Data brief: densities of states near the Fermi level of crystals that contain strontium

Using PBE in FLEUR, the densities of states near the Fermi level were calculated for 8 crystals that contain strontium, and the results are tabulated below. Structures come from an earlier relaxation with r2SCAN. The mean atomic mass column follows directly from each formula and was not calculated.

| crystal | DOS within 0.2 eV of the Fermi level (states/eV per atom) | mean atomic mass (u) |
|---|---|---|
| SrIr2 (cubic Laves) | 1.02 | 157 |
| SrCd2Si2 (P-3m1) | 0.66 | 74 |
| SrPd2Ge2 (I4/mmm) | 0.56 | 89 |
| SrPd2 (cubic Laves) | 0.46 | 100 |
| SrPd2As2 (I4/mmm) | 0.39 | 90 |
| KSrNbWO6 (F-43m) | 0.24 | 50 |
| SrSi2Ge2 (P-3m1) | 0.23 | 58 |
| SrZn2Ge2 (I4/mmm) | 0.23 | 73 |

SrCd2Si2 and SrZn2Ge2 have nearly the same mean atomic mass (74 u and 73 u) but clearly different density of states near the Fermi level: 0.66 states/eV per atom against 0.23 states/eV per atom. On the whole, the density of states near the Fermi level rises with the mean atomic mass. For SrPd2 and SrCd2Si2 the order is different: SrPd2 has the higher mean atomic mass (100 u versus 74 u), while its density of states near the Fermi level (0.46 states/eV per atom) is lower than that of SrCd2Si2 (0.66 states/eV per atom).